Minimum optical phonon frequency and maximum zone-centre phonon frequency without LO shift of crystals that contain germanium

The table lists the calculated minimum optical phonon frequency and maximum zone-centre phonon frequency without LO shift of 12 crystals that contain germanium, obtained with PET-OMat-S in UPET. Mean atomic mass is fixed by the formula and needs no calculation.

```
crystal             min. optical phonon at Γ (cm⁻¹)  max. phonon at Γ, no LO shift (cm⁻¹)  mean atomic mass (u)
Li2CrGeS6 (R3)                               -83.56                                   356                    33
Na2PdGeO4 (P-3m1)                            -85.13                                   502                    36
Ti2VSi5Ge (I4mm)                             117.18                                   320                    40
VGe2SbO6 (Amm2)                             -154.09                                   850                    41
LiGe2BiO6 (P4/mmm)                          -201.78                                   809                    46
BaSrAl7Ge (P4mm)                              41.97                                   325                    49
SiGe (I-4m2)                                 125.03                                   242                    50
SiGe3 (C2/m)                                  86.33                                   437                    61
In2GeS4 (I-4m2)                             -134.25                                   301                    62
ScNbGe2 (Pmn2_1)                              87.67                                   271                    71
WSiGe (Fdd2)                                 119.62                                   341                    95
Re6GePbC2 (P4/mmm)                          -121.36                                   762                   142
```

- The highest minimum optical phonon frequency, 125.03 cm⁻¹, belongs to SiGe, the lowest, -201.78 cm⁻¹, to LiGe2BiO6.
- A higher minimum optical phonon frequency tends to go with a lower maximum zone-centre phonon frequency without LO shift.
- SiGe3 departs from this: its minimum optical phonon frequency is higher than that of In2GeS4 (86.33 cm⁻¹ against -134.25 cm⁻¹), yet its maximum zone-centre phonon frequency without LO shift is higher (437 cm⁻¹ against 301 cm⁻¹).

Negative values among the tabulated phonon frequencies correspond to imaginary modes, meaning that the structure in this form is not stable.